What follows are the calculated mean nearest-neighbour distance and density of 14 crystals that contain boron. The method was r2SCAN+rVV10, and the program was VASP.

```json
[
  {"crystal": "BN (P6_3/mmc)", "mean nearest-neighbour distance (Å)": 1.4441, "density (g/cm³)": 2.33},
  {"crystal": "AlB5PN5 (Cm)", "mean nearest-neighbour distance (Å)": 1.5180, "density (g/cm³)": 2.11},
  {"crystal": "GaB2N3 (Amm2)", "mean nearest-neighbour distance (Å)": 1.5182, "density (g/cm³)": 3.66},
  {"crystal": "Al2B4PN5 (Cm)", "mean nearest-neighbour distance (Å)": 1.5599, "density (g/cm³)": 2.69},
  {"crystal": "Sc2PbB2O7 (R32)", "mean nearest-neighbour distance (Å)": 1.6043, "density (g/cm³)": 3.59},
  {"crystal": "ScBN2 (C2/m)", "mean nearest-neighbour distance (Å)": 1.6457, "density (g/cm³)": 3.78},
  {"crystal": "BSbN2 (P-62m)", "mean nearest-neighbour distance (Å)": 1.6684, "density (g/cm³)": 5.50},
  {"crystal": "Ga3B3PN5 (P3m1)", "mean nearest-neighbour distance (Å)": 1.7085, "density (g/cm³)": 4.83},
  {"crystal": "Ga3B3AsN5 (P3m1)", "mean nearest-neighbour distance (Å)": 1.7197, "density (g/cm³)": 5.31},
  {"crystal": "ThB12 (Fm-3m)", "mean nearest-neighbour distance (Å)": 1.8292, "density (g/cm³)": 5.49},
  {"crystal": "VB2 (P6/mmm)", "mean nearest-neighbour distance (Å)": 1.9125, "density (g/cm³)": 5.18},
  {"crystal": "Ga2BSbN2 (P3m1)", "mean nearest-neighbour distance (Å)": 1.9332, "density (g/cm³)": 5.96},
  {"crystal": "BSbP2 (P-3m1)", "mean nearest-neighbour distance (Å)": 2.1107, "density (g/cm³)": 4.44},
  {"crystal": "AlBSb2 (P3m1)", "mean nearest-neighbour distance (Å)": 2.4094, "density (g/cm³)": 4.97}
]
```

- The density and the mean nearest-neighbour distance mostly move together. A higher density usually comes with a larger mean nearest-neighbour distance.
- BSbN2 and BSbP2 go against this tendency. BSbN2 has the higher density, 5.50 g/cm³ against 4.44 g/cm³. Yet its mean nearest-neighbour distance is smaller, 1.6684 Å against 2.1107 Å.
- The mean nearest-neighbour distance spans a range from 1.4441 Å for BN to 2.4094 Å for AlBSb2.